For 11 crystals that contain oxygen, the elastic constant C44 and effective electron mass were calculated with HSE06 using the unnamed plane-wave code, and the values are given below.

```
crystal	structure	C44 (GPa)	electron mass (mₑ)
InCuO2	R-3m	19.3	0.458
YGaCO	P6_3mc	96.2	0.582
ScAgO2	R-3m	12.8	0.596
Rb2KNb3O9	P3m1	21.1	1.112
ScSiO	R-3m	86.3	0.780
ScAuO2	R-3m	21.5	0.371
Ba2AgSbO6	I4/m	20.4	3.970
CuScO2	R-3m	20.9	0.673
GaAgO2	R-3m	14.6	0.356
Rb2KTa3O9	P3m1	24.0	0.524
Ba2TaGaO6	Fm-3m	121.5	1.091
```

Of all entries, Ba2AgSbO6 has the largest effective electron mass, at 3.970 mₑ, while GaAgO2 has the smallest, at 0.356 mₑ. The values show no evident connection between the effective electron mass and the elastic constant C44. The 3 crystals that contain silver have a mean effective electron mass of 1.641 mₑ. For the others, the mean is 0.699 mₑ. For Rb2KNb3O9 and Ba2TaGaO6, the effective electron masses of 1.112 mₑ and 1.091 mₑ are close, whereas the elastic constants C44, 21.1 GPa and 121.5 GPa, are not. Whether every one of these crystals can be made cannot be determined from such calculations. Some are known only on paper.